Calculated transverse speed of sound, formation energy and volume per atom of crystals of 5 elements

UPET calculations at the PET-OMat-S level gave the transverse speed of sound, formation energy and volume per atom of 12 crystals of 5 elements shown in the table. The mean atomic mass is not a result of the calculations. It follows directly from the chemical formula.

| crystal | structure | transverse speed of sound (km/s) | formation energy (eV/atom) | mean atomic mass (u) | volume per atom (Å³) |
|---|---|---|---|---|---|
| Zr2TaNbC2N2 | Pc | 4.064 | -1.13 | 63.5 | 11.8 |
| Li4Al2Ga2Te5Se3 | P1 | 1.928 | -0.80 | 68.5 | 27.9 |
| Ba4Zn2Bi2AsP | Cm | 1.622 | -0.79 | 120.4 | 34.7 |
| Hf2Sn2TeSe4S3 | P1 | 1.100 | -0.65 | 94.5 | 34.4 |
| ZnGa2CdCu2S6 | P1 | 2.625 | -0.61 | 53.1 | 20.4 |
| ZrHfTi2Si6Ge2 | C2 | 3.824 | -0.47 | 56.6 | 15.8 |
| In2CuAgSe2S2 | C2 | 1.877 | -0.44 | 77.9 | 25.2 |
| Ga4Ag2As2Se3S | C2 | 2.125 | -0.40 | 76.1 | 24.6 |
| Al3Ga2InAs5P | Cm | 2.965 | -0.39 | 61.7 | 24.1 |
| GaInCdSiAs4 | I-4 | 2.458 | -0.19 | 78.1 | 25.7 |
| Li4Al2Ga4GeSn | Cm | 2.147 | -0.19 | 46.0 | 18.8 |
| Mn2CoCuGeSn | P-6m2 | 2.035 | 0.00 | 70.6 | 14.2 |

The volume per atom and the transverse speed of sound tend to change in opposite directions: crystals with a larger volume per atom mostly have a lower transverse speed of sound. This does not hold for Al3Ga2InAs5P and Mn2CoCuGeSn: Al3Ga2InAs5P has the larger volume per atom of the two, 24.1 Å³ compared with 14.2 Å³, while its transverse speed of sound of 2.965 km/s is higher than the 2.035 km/s of Mn2CoCuGeSn.